The table below gives the estimated Vickers hardness, elastic constant C12 and maximum zone-centre phonon frequency without LO shift of 14 crystals of space group I-4m2, all calculated with MACE-MPA-0 in MACE. Calculations of this kind can't tell us whether all of these crystals can actually be made, and some of them exist only on paper.

| crystal | estimated Vickers hardness (GPa) | C12 (GPa) | max. phonon at Γ, no LO shift (cm⁻¹) |
|---|---|---|---|
| AlB2PN2 | 13.7 | 31 | 649 |
| Ga2InB2P5 | 5.6 | 36 | 493 |
| Al4GaP5 | 6.6 | 40 | 456 |
| AlGa2SbAs2 | 4.4 | 21 | 327 |
| Ga2InAs2P | 4.6 | 26 | 319 |
| AlIn2As3 | 3.6 | 27 | 319 |
| In5AsP4 | 4.1 | 35 | 317 |
| Si3GeSn2 | 4.2 | 40 | 313 |
| AlIn2Sb2P | 3.4 | 24 | 302 |
| In5As4P | 3.3 | 28 | 296 |
| In3As2P | 3.5 | 30 | 293 |
| AlGa2Sb3 | 3.9 | 20 | 289 |
| GaIn2Sb2P | 3.3 | 23 | 283 |
| In3SbAs2 | 2.8 | 24 | 201 |

Broadly, the higher the estimated Vickers hardness, the higher the maximum zone-centre phonon frequency without LO shift, though the rule is not strict. AlGa2Sb3 goes against this: its estimated Vickers hardness is higher than that of AlIn2Sb2P (3.9 GPa against 3.4 GPa), yet its maximum zone-centre phonon frequency without LO shift is lower (289 cm⁻¹ against 302 cm⁻¹). Likewise, Si3GeSn2 has an estimated Vickers hardness of 4.2 GPa and AlIn2As3 one of 3.6 GPa, so the estimated Vickers hardness of Si3GeSn2 is higher. Even so, the maximum zone-centre phonon frequency without LO shift of Si3GeSn2 (313 cm⁻¹) is lower than that of AlIn2As3 (319 cm⁻¹). Of all the crystals here, AlB2PN2 has the highest estimated Vickers hardness (13.7 GPa) and In3SbAs2 the lowest (2.8 GPa). The 9 crystals that contain indium have a mean estimated Vickers hardness of 3.8 GPa, compared with 6.6 GPa for the rest.